Computed maximum zone-centre phonon frequency without LO shift, bulk modulus and density of states near the Fermi level of crystals of the CsCl type

Below are the maximum zone-centre phonon frequency without LO shift, bulk modulus and density of states near the Fermi level of 8 crystals of the CsCl type. Every value was computed with r2SCAN using VASP 6.6.1.

```
crystal  max. phonon at Γ, no LO shift (cm⁻¹)  bulk modulus (GPa)  DOS within 0.2 eV of the Fermi level (states/eV per atom)
AlPt                                   225.30              206.51                                                        0.3
TiNi                                   211.67              174.44                                                        1.3
NbCo                                   208.12              197.33                                                        0.4
LaMg                                   199.50               34.75                                                        1.0
ZrRu                                   189.34              193.14                                                        0.3
ThP                                    185.75              109.86                                                        0.7
ScAu                                   146.25              117.08                                                        0.6
LaAg                                    94.65               54.98                                                        0.8
```

Crystals with a higher bulk modulus mostly show a lower density of states near the Fermi level, with some exceptions. One exception is TiNi against ThP: TiNi has the higher bulk modulus (174.44 GPa against 109.86 GPa), yet its density of states near the Fermi level is higher, at 1.3 states/eV per atom compared with 0.7 states/eV per atom.